Films with (001) faces: surface energy, mean nearest-neighbour distance and ionisation energy

The following table holds calculated values. It gives the surface energy, mean nearest-neighbour distance and ionisation energy for 9 films with (001) faces. The calculations used PBE in VASP 6.6.1.

| crystal | crystal structure | film | surface energy (J/m²) | mean nearest-neighbour distance (Å) | ionisation energy (eV) |
|---|---|---|---|---|---|
| NiWO4(001) | P2/c | 9.9 Å | 1.09 | 1.8649 | 6.6 |
| CaWO4(001) | I4_1/a | 5.8 Å | 0.38 | 1.8920 | 7.6 |
| ScTaO4(001) | P2/c | 5.2 Å | 1.13 | 1.9077 | 6.8 |
| SnO2(001) | Pa-3 | 7.8 Å | 1.40 | 2.0384 | 7.2 |
| ZnBi2O6(001) | P4_2/mnm | 19.9 Å | 1.41 | 2.0971 | 6.7 |
| MgO(001) | rock salt | 12.7 Å | 0.90 | 2.1172 | 5.2 |
| YSc4N5(001) | I4/m | 9.2 Å | 1.05 | 2.2167 | 3.4 |
| NaTmO2(001) | I4_1/amd | 5.1 Å | 0.68 | 2.2354 | 4.2 |
| TlI(001) | rock salt | 14.2 Å | 0.06 | 3.4060 | 5.4 |

The highest ionisation energy belongs to CaWO4(001). The lowest ionisation energy belongs to YSc4N5(001). As a rule, a higher ionisation energy goes with a smaller mean nearest-neighbour distance in this table. Compare SnO2(001) with NiWO4(001). The ionisation energy is higher for SnO2(001) (7.2 eV against 6.6 eV). The mean nearest-neighbour distance is larger for SnO2(001) (2.0384 Å against 1.8649 Å). This runs against the tendency. The tendency also fails for TlI(001) and YSc4N5(001). Here TlI(001) has a higher ionisation energy (5.4 eV versus 3.4 eV). Its mean nearest-neighbour distance, however, is larger (3.4060 Å versus 2.2167 Å).